The table below collects the maximum shift of a host atom and outward shift of the neighbours for 9 point defects in crystals that contain tungsten. Every value comes from a PET-OMat-S calculation carried out in UPET 0.3.1.

```
crystal   crystal structure                                                            defect  max. shift of a host atom (Å)  mean outward shift of neighbours (Å)
TiTaW                  Imma                                      Ti vacancy, cell of 35 atoms                           0.24                                −0.174
TiWSi2                 Pmm2         Si vacancy (next to 6 Si, 2 Ti and 4 W), cell of 31 atoms                           0.13                                −0.049
CrW2MoN4              P-3m1                                      Mo vacancy, cell of 31 atoms                           0.09                                 0.007
W3Mo                   P2/m                                      Mo vacancy, cell of 31 atoms                           0.03                                −0.022
IrWO5                  Amm2                                       W vacancy, cell of 27 atoms                           0.40                                 0.143
TaWSi2C4               P3m1                C vacancy (next to 3 Ta and 1 W), cell of 31 atoms                           0.24                                −0.214
W2MoS6                    –  Mo-on-S antisite (next to 2 Mo and 1 W), sheet, cell of 27 atoms                           0.06                                 0.031
TiWC2                 P-6m2                                      Ti vacancy, cell of 31 atoms                           0.06                                −0.017
WMoSi4                 Cmmm                                Mo-on-W antisite, cell of 36 atoms                           0.00                                −0.002
```

There is no evident connection between the outward shift of the neighbours and the maximum shift of a host atom of the crystals listed here. The outward shift of the neighbours is largest for the W vacancy in IrWO5, with 0.143 Å, and smallest for the C vacancy in TaWSi2C4, with −0.214 Å.